**Films that contain tellurium: surface energy and mean nearest-neighbour distance**

11 films that contain tellurium, each with its surface energy and mean nearest-neighbour distance. The numbers come from my PET-MAD-S 1.6 calculations in UPET.

```
crystal            crystal structure    film  surface energy (J/m²)  mean nearest-neighbour distance (Å)
Sb2Te3(010)                     Immm  12.5 Å                   0.20                                2.940
Cd4HgTe4Se(100)                 Imm2   9.1 Å                   0.26                                2.726
Ag2Te(010)                    P2_1/c   8.8 Å                   0.26                                2.751
CdTe(110)                zinc blende   9.3 Å                   0.28                                2.788
SrTe2(001)                      Pa-3  11.9 Å                   0.28                                2.936
ZnBe2CdTe3Se(010)                 Cm   4.1 Å                   0.29                                2.348
In2TeSe(11-20)                  R-3m   8.5 Å                   0.30                                2.875
ZnCd4Te5(100)                   Imm2   6.9 Å                   0.32                                2.722
Pb6Te2SeS3(100)                 C2/m  19.8 Å                   0.35                                2.926
PdTe(10-10)                NiAs type  14.4 Å                   0.42                                2.775
PbTe(110)                  rock salt   7.0 Å                   0.52                                3.179
```

The mean nearest-neighbour distance is largest for PbTe(110), with 3.179 Å, and smallest for ZnBe2CdTe3Se(010), with 2.348 Å. In this table the mean nearest-neighbour distance does not follow the surface energy in any clear way.